Computed volume per atom, effective electron mass and effective hole mass for crystals of space group C2

Below, 12 crystals of space group C2 are listed together with their volume per atom, effective electron mass and effective hole mass. All values were computed in VASP 6.6.1 with r2SCAN.

| crystal | volume per atom (Å³) | electron mass (mₑ) | hole mass (mₑ) |
|---|---|---|---|
| Mg2CdHg3Te6 | 34.87 | 0.074 | 0.2 |
| In2Ag2Te3Se | 32.48 | 0.059 | 0.2 |
| AlIn3Sb2As2 | 30.11 | 0.036 | 0.1 |
| ScAlCdTe2S2 | 30.05 | 0.876 | 0.8 |
| In5As2P3 | 26.78 | 0.046 | 0.1 |
| Al3GaCd2Se8 | 26.05 | 0.198 | 0.5 |
| Al8Ga2SbAs5P4 | 22.43 | 0.392 | 0.3 |
| Cu5Ag3O4 | 14.77 | 1.384 | 0.6 |
| Lu3Y3Ta2O14 | 13.07 | 1.211 | 1.8 |
| LuYSi2O7 | 12.82 | 0.514 | 2.5 |
| MgZn5Al4N8 | 12.59 | 0.292 | 1.3 |
| Si3Ge5Sn2C10 | 12.18 | 0.349 | 0.4 |

No crystal in the table exceeds the effective electron mass of Cu5Ag3O4 (1.384 mₑ), and none falls below that of AlIn3Sb2As2 (0.036 mₑ). Effective electron mass and effective hole mass are positively correlated in this set: crystals whose effective electron mass is larger mostly have a larger effective hole mass.

Compared with LuYSi2O7, Cu5Ag3O4 combines a larger effective electron mass (1.384 mₑ versus 0.514 mₑ) with a smaller effective hole mass (0.6 mₑ versus 2.5 mₑ), contrary to the tendency stated above. The 3 crystals that contain oxygen have a mean effective electron mass of 1.036 mₑ, compared with 0.258 mₑ for the others.